The following table gives the lattice parameter b, effective hole mass, lattice parameter a and density for 6 crystals of space group Cmme. The values are results of PBEsol calculations run in VASP.

| crystal | b (Å) | hole mass (mₑ) | a (Å) | density (g/cm³) |
|---|---|---|---|---|
| Mg3AsP | 8.7051 | 0.5 | 8.4650 | 2.655 |
| LiAuO | 6.5964 | 0.4 | 6.3170 | 8.426 |
| LiCuO | 5.9884 | 0.8 | 5.4946 | 3.924 |
| AgAuO | 7.5948 | 0.3 | 6.3667 | 10.393 |
| NaAgAu2O2 | 7.5038 | 0.4 | 6.6346 | 8.637 |
| YSc2InN4 | 9.3032 | 0.4 | 6.5090 | 5.875 |

As a rule, though not without exceptions, a higher density is accompanied by a smaller effective hole mass. Against this tendency, LiCuO has a higher density than Mg3AsP (3.924 g/cm³ and 2.655 g/cm³) but a larger effective hole mass (0.8 mₑ and 0.5 mₑ).